Using GPAW at the PBEsol level, we have calculated the mean nearest-neighbour distance and net spin moment per atom of 6 films that contain selenium, and the table below sets them side by side.

| crystal | crystal structure | film | mean nearest-neighbour distance (Å) | net moment per atom (μB) |
|---|---|---|---|---|
| MnSe(001) | rock salt | 13.1 Å | 2.5830 | 2.174 |
| MnHgTeSe(11-20) | P3m1 | 8.8 Å | 2.5457 | 1.249 |
| CrFeTeSe(11-20) | P3m1 | 3.9 Å | 2.4261 | 1.041 |
| FeSe(10-10) | NiAs type | 6.4 Å | 2.4174 | 0.911 |
| V2PSe(11-20) | – | 7 Å, P at the surface | 2.3636 | 0.780 |
| NaCrSe2(11-20) | R-3m | 3.7 Å | 2.5192 | 0.750 |

Of the crystals in the table, MnSe(001) has the largest mean nearest-neighbour distance, 2.5830 Å, and V2PSe(11-20) the smallest, 2.3636 Å. On the whole, crystals with a larger net spin moment per atom also tend to have a larger mean nearest-neighbour distance, although the trend is not without exceptions. FeSe(10-10) is one case that doesn't fit. Its net spin moment per atom of 0.911 μB is larger than the 0.750 μB of NaCrSe2(11-20). Its mean nearest-neighbour distance of 2.4174 Å is smaller than the 2.5192 Å of NaCrSe2(11-20).